## Listing of substitution energy, distance to the site's neighbours and change in volume per atom for point defects in crystals that contain carbon

We calculate substitution energy, distance to the site's neighbours and change in volume per atom for 9 point defects in crystals that contain carbon with PET-OMat-S, using UPET, and list them below.

```
crystal,crystal structure,defect,substitution energy (eV),mean distance to neighbours (Å),change in volume (%)
ZrHf2BC2,P3m1,"Ti-doped, cell of 24 atoms",0.381,2.32,-1.73
NbC,rock salt,"Mo-doped, cell of 32 atoms",1.327,2.24,-0.56
MoSiC2,P3m1,"N-doped, cell of 32 atoms",-1.380,1.99,-0.26
TiMoCN,P3m1,"W-doped, cell of 36 atoms",0.152,2.19,0.07
TaC,rock salt,"Na-doped, cell of 54 atoms",3.054,2.31,0.38
GeSiC2,P-4m2,"Ga-doped, cell of 32 atoms",0.781,2.03,0.50
Ti5Al2C3,R-3m,"Hf-doped, cell of 40 atoms",0.197,2.25,1.17
Hf2TiC3,P-3m1,"Zr-doped, cell of 24 atoms",-0.089,2.30,2.07
V2Si3C5,P3m1,"Sb-doped, cell of 40 atoms",3.182,2.09,2.30
```

The table shows no consistent connection between change in volume per atom and substitution energy. The substitution energy ranges from -1.380 eV for N-doped MoSiC2 to 3.182 eV for Sb-doped V2Si3C5.